Computed formation energy, density of states near the Fermi level and density of crystals that contain zinc

For 7 crystals that contain zinc, the formation energy, density of states near the Fermi level and density given here come from PBEsol calculations run in VASP. These results do not tell whether each crystal can be prepared, and some of the structures exist only on paper.

| crystal | structure | formation energy (eV/atom) | DOS within 0.2 eV of the Fermi level (states/eV per atom) | density (g/cm³) |
|---|---|---|---|---|
| NaZn | CsCl type | 0.2071 | 0.4 | 3.31 |
| Zn2Cd2TeS3 | Pmmm | -0.3442 | 0.2 | 6.02 |
| Ac2ZnHg | Heusler | -0.3762 | 1.0 | 9.99 |
| PrZnPO | R-3m | -1.8731 | 1.6 | 6.23 |
| Zn4AuPd2Pt | Pmmm | -0.4814 | 0.3 | 12.69 |
| Na6ZnSb2 | C2/m | -0.2449 | 0.3 | 2.99 |
| MnZnS2 | P-6m2 | -0.4780 | 0.2 | 3.94 |

The formation energies span -1.8731 eV/atom (PrZnPO) to 0.2071 eV/atom (NaZn). Where the formation energy is higher, the density is mostly lower. The tendency does not hold for NaZn and Na6ZnSb2. With a higher formation energy (0.2071 eV/atom against -0.2449 eV/atom), NaZn still has a higher density (3.31 g/cm³ against 2.99 g/cm³). A close formation energy, -0.4814 eV/atom against -0.4780 eV/atom, does not give Zn4AuPd2Pt and MnZnS2 a close density, which is 12.69 g/cm³ against 3.94 g/cm³.